### Status of the mean nearest-neighbour distance, density and formation energy calculations for crystals that contain gallium

In this round I calculated mean nearest-neighbour distance, density and formation energy for 7 crystals that contain gallium using Quantum ESPRESSO with LDA, and I list the values here.

```
crystal        structure  mean nearest-neighbour distance (Å)  density (g/cm³)  formation energy (eV/atom)
AlGaB3P3N2            Cm                               1.7653            3.545                      −0.374
GaP          zinc blende                               2.3325            4.279                      −0.415
Ga3InP4            P-4m2                               2.3625            4.478                      −0.343
Ga4AsP3              R3m                               2.3435            4.594                      −0.378
Al4GaInN6           P3m1                               1.9004            4.678                      −1.255
Cs2Ga2Br3F3          R3m                               2.4281            4.865                      −2.038
Ga2AsP              P3m1                               2.3683            4.902                      −0.352
```

Of the crystals in the table, Cs2Ga2Br3F3 has the largest mean nearest-neighbour distance (2.4281 Å) and AlGaB3P3N2 the smallest mean nearest-neighbour distance (1.7653 Å). As far as I can see, the density tends to follow the mean nearest-neighbour distance: where the mean nearest-neighbour distance is larger, the density is usually higher too. The trend does not hold for Ga3InP4 and Al4GaInN6. Although the mean nearest-neighbour distance of Ga3InP4 is larger (2.3625 Å compared with 1.9004 Å), its density of 4.478 g/cm³ is lower than the 4.678 g/cm³ of Al4GaInN6.